In the table below, 10 crystals that contain chromium are listed together with their maximum atomic spin moment and density, which were calculated with revPBE using SIESTA 5.4.2.

```
crystal    structure  max. spin moment of an atom (μB)  density (g/cm³)
CrSeO4          C2/c                               3.6              3.3
LiCrAsBr        P3m1                               3.4              4.3
CaLu2CrO6        R-3                               2.0              6.8
NbCr3N4       P4/mmm                               2.7              6.5
TaCrC2        P4/mmm                               2.4             10.2
TiCrCN           R3m                               2.3              5.5
CrFeO3           R32                               3.8              5.1
Cr2F5           C2/c                               3.7              3.5
LiCrAsI         P3m1                               3.4              4.7
CaLa2CrO6        R-3                               1.9              5.6
```

The largest maximum atomic spin moment in the table is found for CrFeO3 (3.8 μB), the smallest for CaLa2CrO6 (1.9 μB). For most entries, a larger maximum atomic spin moment is accompanied by a lower density. This does not hold for TaCrC2 and CaLa2CrO6. The maximum atomic spin moment of TaCrC2 is larger (2.4 μB against 1.9 μB), but its density is higher (10.2 g/cm³ against 5.6 g/cm³).